The table below gives the energy above the bulk, density of states near the Fermi level and maximum atomic spin moment of 6 sheets that contain selenium, calculated with PBE+D3(BJ) in GPAW 26.7.0.

```
crystal            form  energy above the bulk (J/m²)  DOS within 0.2 eV of the Fermi level (states/eV per atom)  max. spin moment of an atom (μB)
VPt2Se6    single layer                         0.680                                                       0.58                               1.2
Fe4Te3Se       2 layers                         0.606                                                       0.60                               2.0
HfVTe2Se2  single layer                         0.534                                                       0.49                               1.4
Mn4TeSe3       2 layers                         0.526                                                       0.55                               1.6
YMoSe3     single layer                         0.517                                                       0.46                               1.0
Hf2VSe6        2 layers                         0.505                                                       0.47                               1.2
```

As a rule, the maximum atomic spin moment is larger where the density of states near the Fermi level is higher, though the trend is not strict. One exception is VPt2Se6. Its density of states near the Fermi level of 0.58 states/eV per atom is higher than the 0.49 states/eV per atom of HfVTe2Se2, but its maximum atomic spin moment, 1.2 μB, is smaller than that of HfVTe2Se2, 1.4 μB.